**A survey of maximum gap near the Fermi level and maximum shift of a host atom in point defects in crystals that contain gallium**

The table below lists the calculated maximum gap near the Fermi level and maximum shift of a host atom of 11 point defects in crystals that contain gallium, obtained with PBE in the unnamed plane-wave code.

| crystal | crystal structure | defect | max. gap near the Fermi level (eV) | max. shift of a host atom (Å) |
|---|---|---|---|---|
| GaAlN2 | R-3m | Al vacancy, cell of 51 atoms | 2.4 | 0.2 |
| AlGaIn2O6 | P-6m2 | Al-on-Ga antisite, cell of 40 atoms | 1.7 | 0.1 |
| AlGa4In3P8 | Pm | In-on-Ga antisite (site 2 of 4), cell of 32 atoms | 1.1 | 0.1 |
| GaInCdSe4 | I-4 | In-on-Cd antisite, cell of 35 atoms | 1.0 | 0.0 |
| Ga3AsP2 | P3m1 | As-on-P antisite (site 1 of 2), cell of 24 atoms | 0.9 | 0.1 |
| GaN | wurtzite | Ga-on-N antisite, +0.75% biaxial strain in the (0001) plane, cell of 36 atoms | 0.9 | 0.3 |
| Ga2AsP | C2 | Ga vacancy (next to 2 As and 2 P), cell of 35 atoms | 0.6 | 0.3 |
| Ga3As2P | P3m1 | O interstitial, −0.75% biaxial strain in the (0001) plane, cell of 25 atoms | 0.6 | 0.5 |
| AlGaCu2Se4 | I-4 | Cu-on-Al antisite, cell of 40 atoms | 0.4 | 0.1 |
| GaAlSb2 | R3m | Al-on-Ga antisite, cell of 28 atoms | 0.3 | 0.0 |
| Al3Ga3Bi2As4 | Cm | As interstitial, cell of 49 atoms | 0.3 | 2.2 |

Knowing the maximum gap near the Fermi level of a crystal here tells us little about its maximum shift of a host atom.